Below are calculated Debye temperature, volume per atom, formation energy and minimum optical phonon frequency for 19 crystals that contain palladium. The method throughout is PET-OMat-S, and the code is UPET.

| crystal | structure | elastic Debye temperature (K) | volume per atom (Å³) | formation energy (eV/atom) | min. optical phonon at Γ (cm⁻¹) |
|---|---|---|---|---|---|
| Ni3PdSiGe | Pmma | 375 | 12.55 | -0.3795 | -50.7 |
| Cd7Pd3 | Im-3m | 103 | 21.82 | -0.2019 | -29.0 |
| InPd6Sn | Fm-3m | 268 | 16.46 | -0.4874 | 43.9 |
| NiAuPd2 | P3m1 | 246 | 15.01 | 0.0495 | 50.2 |
| PdBiSb | P-1 | 145 | 24.91 | -0.2274 | 51.7 |
| NiPdS2 | Pmm2 | 247 | 17.54 | -0.3559 | 51.7 |
| PdPtGe2 | Pmc2_1 | 268 | 16.75 | -0.4620 | 52.8 |
| In2Ni2Pd | P3m1 | 244 | 16.93 | -0.1831 | 55.2 |
| Au7Pd | Fm-3m | 118 | 17.57 | -0.0536 | 55.3 |
| Fe3Pd4Pt | Pmmm | 335 | 14.28 | -0.0864 | 56.0 |
| InPd2Sb | Pmn2_1 | 199 | 20.01 | -0.4566 | 60.8 |
| Pd3PtSi4 | Pm | 354 | 15.15 | -0.5655 | 61.6 |
| InCuPd2 | P3m1 | 226 | 16.41 | -0.0212 | 63.9 |
| NiCuPdSn | Pmm2 | 264 | 14.66 | -0.1981 | 79.1 |
| PdRuSi2 | P2_1 | 425 | 13.49 | -0.5567 | 92.9 |
| NiPd | C2/m | 332 | 13.17 | 0.0211 | 96.5 |
| FeNi4Pd2Pt | P4mm | 370 | 12.76 | -0.0524 | 103.2 |
| CoNi2Pd | Pmm2 | 388 | 12.10 | 0.0667 | 107.4 |
| NiPd | P4/nmm | 352 | 13.11 | 0.0071 | 113.8 |

No crystal in the table has a Debye temperature above that of PdRuSi2 (425 K) or below that of Cd7Pd3 (103 K). On the whole, the volume per atom goes down as the Debye temperature goes up. Expect some exceptions.

For PdPtGe2 and NiAuPd2 the rule breaks down. The Debye temperature is 268 K for PdPtGe2 and 246 K for NiAuPd2, while the volume per atom is 16.75 Å³ for PdPtGe2 and 15.01 Å³ for NiAuPd2, so the volume per atom of PdPtGe2 is larger. For the 3 entries that contain silicon, the mean Debye temperature comes to 385 K. For all other entries it is 257 K. A negative number in this phonon table stands for an imaginary frequency. When one appears, the structure is not stable in this form.